Table of crystals of three elements with band gap and effective electron mass

We calculate band gap and effective electron mass for 11 crystals of three elements with PBEsol, running GPAW with local orbitals, and list the results below. The structures come from an earlier relaxation with PBE, a different method from the one used here. The mean atomic mass follows from the formula of each crystal and is no output of the calculations.

| crystal | band gap (eV) | electron mass (mₑ) | mean atomic mass (u) |
|---|---|---|---|
| ScIn3O6 (R3) | 1.87 | 0.249 | 48.5 |
| Zr2GeO6 (C222) | 4.43 | 0.769 | 39.0 |
| InBiF4 (P2_1) | 3.04 | 0.822 | 66.6 |
| HfCu4S4 (I-42m) | 1.41 | 0.325 | 62.3 |
| TlBiF4 (P-42_1m) | 3.61 | 0.848 | 81.6 |
| SiSn3O8 (C2) | 2.14 | 0.509 | 42.7 |
| ZnBe3O4 (Amm2) | 3.44 | 0.451 | 19.6 |
| WPb2O5 (C2/m) | 3.03 | 0.849 | 84.8 |
| MgGa2Se4 (I-42m) | 1.03 | 0.134 | 68.5 |
| Ga2CdS4 (I-4) | 2.00 | 0.205 | 54.3 |
| Ga2CdSe4 (I-4) | 1.27 | 0.131 | 81.1 |

The band gap and the effective electron mass tend to rise together here: a larger band gap usually comes with a larger effective electron mass. Not every pair follows the pattern. For Zr2GeO6 and WPb2O5, the band gaps are 4.43 eV and 3.03 eV, so Zr2GeO6 has the larger band gap, yet the effective electron masses are 0.769 mₑ and 0.849 mₑ, and the effective electron mass of Zr2GeO6 is the smaller one. Likewise, the comparison of Ga2CdS4 with HfCu4S4 runs against the tendency. Ga2CdS4 has the larger band gap, 2.00 eV compared with 1.41 eV, but its effective electron mass of 0.205 mₑ is smaller than the 0.325 mₑ we compute for HfCu4S4. We split the table: 3 crystals contain gallium and average 0.157 mₑ for the effective electron mass, the remaining ones 0.603 mₑ. PBEsol usually gives band gaps smaller than those measured.